Calculated lattice parameter a, elastic constant C11, estimated Vickers hardness and elastic constant C12 of crystals of space group P3m1

What follows is a set of 12 crystals of space group P3m1, with the lattice parameter a, elastic constant C11, estimated Vickers hardness and elastic constant C12 of each worked out by calculation with SevenNet-0 in SevenNet.

| crystal | a (Å) | C11 (GPa) | estimated Vickers hardness (GPa) | C12 (GPa) |
|---|---|---|---|---|
| GaInSb2 | 4.5415 | 51 | 1.89 | 28 |
| Al2In4Sb5As | 4.5206 | 56 | 1.95 | 33 |
| AlGa3In2Sb6 | 4.4879 | 56 | 2.05 | 32 |
| AlIn2SbAs2 | 4.3412 | 69 | 2.43 | 34 |
| In3SbAsN | 4.1199 | 62 | 1.51 | 47 |
| Ga3SbP2 | 4.0159 | 89 | 3.36 | 42 |
| In2BAs3 | 4.0127 | 75 | 2.38 | 45 |
| Al4As3P | 4.0031 | 123 | 5.26 | 54 |
| AlGaInP3 | 3.9963 | 112 | 4.40 | 50 |
| Al2AsP | 3.9659 | 133 | 5.39 | 56 |
| Al3P2N | 3.5942 | 141 | 5.59 | 77 |
| GaAlN2 | 3.1707 | 333 | 14.67 | 145 |

For estimated Vickers hardness, GaAlN2 sits at the upper end of the table with 14.67 GPa and In3SbAsN at the lower end with 1.51 GPa. A higher elastic constant C11 tends to go with a higher estimated Vickers hardness in this table. The trend is not without exceptions. The elastic constant C11 of In3SbAsN is higher than that of Al2In4Sb5As, 62 GPa compared with 56 GPa, but the estimated Vickers hardness of In3SbAsN is lower: 1.51 GPa against 1.95 GPa. A mean estimated Vickers hardness of 2.37 GPa for the 7 crystals that contain indium compares with 6.85 GPa for all the others.